## Calculated values of mean nearest-neighbour distance and density for crystals of space group Cm that contain indium

For 10 crystals of space group Cm that contain indium, the mean nearest-neighbour distance and density were calculated with PW91 using SIESTA 5.4.2. The results are tabulated below.

```
crystal,mean nearest-neighbour distance (Å),density (g/cm³)
Al4In2As5P,2.492,4.10
La6MgIn,3.426,5.95
Ga2InN3,2.010,6.18
Al2In2AsP3,2.468,3.82
In4As3P,2.640,5.11
ScIn3O6,2.103,5.96
Al2GaInAsP3,2.438,3.64
ScAlIn2O6,2.005,5.38
AlInO3,1.923,5.45
Al2GaInO6,1.876,4.95
```

The density was highest for Ga2InN3, with 6.18 g/cm³, and lowest for Al2GaInAsP3, with 3.64 g/cm³. No clear relation between the density and the mean nearest-neighbour distance appeared in this table.